Values of mean nearest-neighbour distance, net spin moment per atom and density for 15 crystals of three elements are given below. They were calculated with the unnamed code at the HSE06 level.

| crystal | structure | mean nearest-neighbour distance (Å) | net moment per atom (μB) | density (g/cm³) |
|---|---|---|---|---|
| SrReF6 | R-3m | 2.04 | 0.375 | 5.8 |
| Fe2NiPt5 | I4/mmm | 2.71 | 1.377 | 16.6 |
| BaReF6 | R-3m | 2.06 | 0.375 | 6.0 |
| BaFeO3 | cubic perovskite | 2.13 | 0.800 | 6.5 |
| MnZnF6 | Fm-3m | 1.83 | 0.375 | 3.5 |
| MnSnO3 | R-3 | 2.06 | 1.000 | 6.1 |
| GdScO3 | Pnma | 2.12 | 1.400 | 6.7 |
| CaReF6 | R-3m | 2.03 | 0.375 | 5.5 |
| Fe2PtPb | F-43m | 2.76 | 1.546 | 13.2 |
| ScCrO3 | R3c | 1.99 | 0.000 | 4.6 |
| V2WO6 | P4_2/mnm | 1.93 | 0.444 | 6.7 |
| Gd3GaO6 | Cm | 2.07 | 2.100 | 6.8 |
| CrCo2Ge | Heusler | 2.46 | 1.020 | 8.8 |
| Ca2Cr2O5 | P4/mmm | 2.05 | 0.667 | 4.1 |
| Co2NiPt5 | I4/mmm | 2.71 | 0.890 | 16.8 |

Gd3GaO6 has the largest net spin moment per atom in the table, at 2.100 μB. ScCrO3 has the smallest, at 0.000 μB. Crystals with a larger net spin moment per atom mostly have a larger mean nearest-neighbour distance as well. The tendency does not hold for Gd3GaO6 and Co2NiPt5. Here Gd3GaO6 has the larger net spin moment per atom, 2.100 μB against 0.890 μB, but a smaller mean nearest-neighbour distance, 2.07 Å against 2.71 Å.